The density, net spin moment per atom, mean nearest-neighbour distance and band gap shown here for 9 crystals of space group R-3 were not measured but calculated, with PBEsol as implemented in the unnamed plane-wave code.

| crystal | density (g/cm³) | net moment per atom (μB) | mean nearest-neighbour distance (Å) | band gap (eV) |
|---|---|---|---|---|
| CaLa2MnO6 | 6.10 | 0.300 | 2.026 | 1.8 |
| La2MgMnO6 | 6.57 | 0.300 | 2.005 | 1.7 |
| TiMnF6 | 3.10 | 0.625 | 1.901 | 1.2 |
| CoPtF6 | 6.18 | 0.375 | 1.967 | 0.4 |
| NiMoO3 | 6.80 | 0.210 | 1.941 | 0.0 |
| CrCdF6 | 4.24 | 0.250 | 1.874 | 0.0 |
| CuMoF6 | 4.29 | 0.125 | 1.937 | 0.0 |
| CdMoF6 | 4.34 | 0.250 | 1.988 | 0.0 |
| NiAuF6 | 5.99 | 0.125 | 1.918 | 0.0 |

The mean nearest-neighbour distance and the density tended to rise together: where the mean nearest-neighbour distance was larger, the density was usually higher as well. An exception to this tendency was CaLa2MnO6: its mean nearest-neighbour distance was larger than that of NiMoO3 (2.026 Å against 1.941 Å), yet its density was lower (6.10 g/cm³ against 6.80 g/cm³). The mean nearest-neighbour distance was largest for CaLa2MnO6, at 2.026 Å, and smallest for CrCdF6, at 1.874 Å.

Band gaps from PBEsol tend to be smaller than those found by measurement.